Calculated mean nearest-neighbour distance, density and formation energy for crystals that contain nickel

This table covers 9 crystals that contain nickel. It shows mean nearest-neighbour distance, density and formation energy. These were computed with PBE, using Quantum ESPRESSO 7.5. The mean atomic mass does not depend on the method. It follows from the formula.

| crystal | structure | mean nearest-neighbour distance (Å) | density (g/cm³) | mean atomic mass (u) | formation energy (eV/atom) |
|---|---|---|---|---|---|
| CaNi2Si2 | I4/mmm | 2.467 | 4.59 | 42.73 | -0.63 |
| Al3CdNi12 | P4/mmm | 2.515 | 7.92 | 56.10 | -0.29 |
| Mn3Fe2Ni5 | P4/mmm | 2.499 | 7.84 | 57.00 | -0.01 |
| Ni7PtSi8 | Cm | 2.303 | 6.82 | 51.91 | -0.51 |
| In2Ni | I4/mcm | 2.751 | 8.36 | 96.11 | -0.11 |
| Co2NiPtSi4 | Pm | 2.300 | 7.88 | 60.50 | -0.56 |
| La2ZnNiS6 | R-3 | 2.447 | 4.93 | 59.43 | -1.18 |
| Ni3IrSi4 | Pm | 2.323 | 7.74 | 60.08 | -0.54 |
| Co2NiRuSi8 | P4/mmm | 2.327 | 5.16 | 41.86 | -0.39 |

The formation energy ranges from -1.18 eV/atom for La2ZnNiS6 to -0.01 eV/atom for Mn3Fe2Ni5. Compare formation energy and density. In most cases, the crystal with the higher formation energy also has the higher density. Co2NiRuSi8 and Co2NiPtSi4 are one exception. The formation energy of Co2NiRuSi8 is higher (-0.39 eV/atom against -0.56 eV/atom). But its density is lower (5.16 g/cm³ against 7.88 g/cm³).